# Summary of lattice parameter a, density and band gap for crystals of space group I-42m that contain arsenic

For 11 crystals of space group I-42m that contain arsenic, the lattice parameter a, density and band gap were calculated with PBEsol in GPAW. The results are given in the following table. The values of mean atomic mass were taken from the formulas and are not outputs of the calculations.

```
crystal      a (Å)  density (g/cm³)  band gap (eV)  mean atomic mass (u)
Au3AsSe4    5.8850              8.1            0.0                   123
B4Sb3As     5.1054              6.0            0.7                    60
Ag3AsSe4    5.9098              5.9            0.0                    89
Cu3AsSe4    5.5454              5.7            0.0                    73
In4SbAs3    6.1846              5.7            0.0                   101
In2CdGeAs4  6.0100              5.6            0.0                    89
In8As7P     6.0550              5.5            0.0                    92
In4As3P     6.0268              5.4            0.0                    89
In4SbAsP2   6.0736              5.3            0.0                    90
Ga3AlAs4    5.6890              4.8            0.7                    67
Al3InAs4    5.7786              4.3            1.3                    62
```

The data indicate that mean atomic mass and lattice parameter a tend to increase together. A higher mean atomic mass is mostly accompanied by a larger lattice parameter a. One exception is Au3AsSe4, compared with In4As3P. Although the mean atomic mass of Au3AsSe4 is higher (123 u against 89 u), its lattice parameter a (5.8850 Å) is smaller than that of In4As3P (6.0268 Å).

Averaged over the 6 crystals that contain indium, the lattice parameter a is 6.0214 Å. For the others, the average is 5.6269 Å. The lattice parameter a ranges from 5.1054 Å for B4Sb3As to 6.1846 Å for In4SbAs3. Band gaps calculated with PBEsol are usually smaller than measured ones.